The following values of mean nearest-neighbour distance, formation energy and density were calculated for 12 crystals that contain indium with MACE-MPA-0, using MACE 0.3.16.

```
crystal,structure,mean nearest-neighbour distance (Å),formation energy (eV/atom),density (g/cm³)
MgInH3,cubic perovskite,2.14,0.0494,3.815
YGa3InN5,Imm2,2.15,-0.2544,7.003
AlIn2N3,C2/c,2.16,-0.1320,7.154
Al6GaInB4As12,P1,2.27,-0.1013,4.294
Al3InSb3N,R3m,2.27,-0.1736,4.821
Ti2InN,P6_3/mmc,2.33,-1.1151,6.382
AlGaIn2As3N,R3m,2.38,-0.1014,5.128
Ga3InSbAs3,Amm2,2.53,-0.2628,5.213
Li2InPd,F-43m,2.78,-0.4933,5.885
In2TeS,Fmmm,2.86,-0.3600,5.184
Sc2In,P6_3/mmc,3.00,-0.3811,4.857
Cs2InAgBr6,Fm-3m,3.00,-1.3151,4.522
```

Of the crystals listed, MgInH3 has the highest formation energy (0.0494 eV/atom) and Cs2InAgBr6 the lowest formation energy (−1.3151 eV/atom). Where the mean nearest-neighbour distance is larger, the formation energy is usually lower.

The tendency does not hold for AlGaIn2As3N and YGa3InN5. The mean nearest-neighbour distance of AlGaIn2As3N is larger, 2.38 Å against 2.15 Å, but its formation energy, −0.1014 eV/atom, is higher than that of YGa3InN5, −0.2544 eV/atom. Crystals that contain aluminium, 4 in number, average a formation energy of −0.1271 eV/atom. The rest average −0.5165 eV/atom.